Calculated values of minimum direct gap and ionisation energy across films with (100) faces

Using PBEsol as implemented in CP2K 2026.2, we computed the minimum direct gap and ionisation energy of 10 films with (100) faces. The table below summarizes these values. Before these calculations, the structures had been relaxed with HSE06.

```
crystal,crystal structure,film,minimum direct gap (eV),ionisation energy (eV)
SrAlGaSe4(100),P4/nbm,15.3 Å,1.95,6.147
TeO2(100),P2_12_12_1,6.4 Å,2.57,6.363
HfO2(100),P2_1/c,10.0 Å,3.76,7.489
ZnCd4Te4Se(100),I-4m2,9.0 Å,1.35,5.236
Sr3SiO(100),Pnma,14.1 Å,0.27,1.633
TaZn2N3(100),Cmc2_1,9.7 Å,2.57,5.711
CdHg2Se2S(100),Cmc2_1,6.4 Å,1.57,5.773
Cd4HgTe4Se(100),Imm2,6.8 Å,1.37,5.234
Ba2Cu2O3(100),C2/m,19.4 Å,1.96,3.391
Zn2GeSnAs4(100),I-4,14.4 Å,0.60,4.840
```

In general, the ionisation energy is higher where the minimum direct gap is larger, although the trend is not strict. The trend does not hold for Ba2Cu2O3(100) and ZnCd4Te4Se(100). Although the minimum direct gap of Ba2Cu2O3(100), 1.96 eV, is larger than that of ZnCd4Te4Se(100), 1.35 eV, its ionisation energy is lower, at 3.391 eV against 5.236 eV. The minimum direct gap of SrAlGaSe4(100) (1.95 eV) is close to that of Ba2Cu2O3(100) (1.96 eV), whereas their ionisation energy is clearly different (6.147 eV and 3.391 eV).